### The lattice parameter c and Debye temperature of crystals with the rutile structure

This table brings together 8 crystals with the rutile structure and their lattice parameter c and Debye temperature. The numbers come from PET-OMat-S calculations run in UPET.

```json
[
  {"crystal": "SiO2", "c (Å)": 2.6899, "elastic Debye temperature (K)": 1129.8},
  {"crystal": "TiO2", "c (Å)": 2.9669, "elastic Debye temperature (K)": 778.2},
  {"crystal": "MgH2", "c (Å)": 3.0183, "elastic Debye temperature (K)": 737.1},
  {"crystal": "NbO2", "c (Å)": 2.9512, "elastic Debye temperature (K)": 591.2},
  {"crystal": "NiF2", "c (Å)": 3.1140, "elastic Debye temperature (K)": 462.2},
  {"crystal": "CoF2", "c (Å)": 3.1896, "elastic Debye temperature (K)": 416.6},
  {"crystal": "MnF2", "c (Å)": 3.3457, "elastic Debye temperature (K)": 389.6},
  {"crystal": "FePb2", "c (Å)": 3.3377, "elastic Debye temperature (K)": 201.3}
]
```

The Debye temperature ranges from 201.3 K for FePb2 up to 1129.8 K for SiO2. If you sort the crystals by Debye temperature, the lattice parameter c generally falls as you go, if not at every single step. Not every crystal fits, though. TiO2 has a higher Debye temperature than NbO2 (778.2 K against 591.2 K), yet a larger lattice parameter c (2.9669 Å against 2.9512 Å). The 3 crystals that contain oxygen have a mean Debye temperature of 833.1 K. The others average 441.4 K.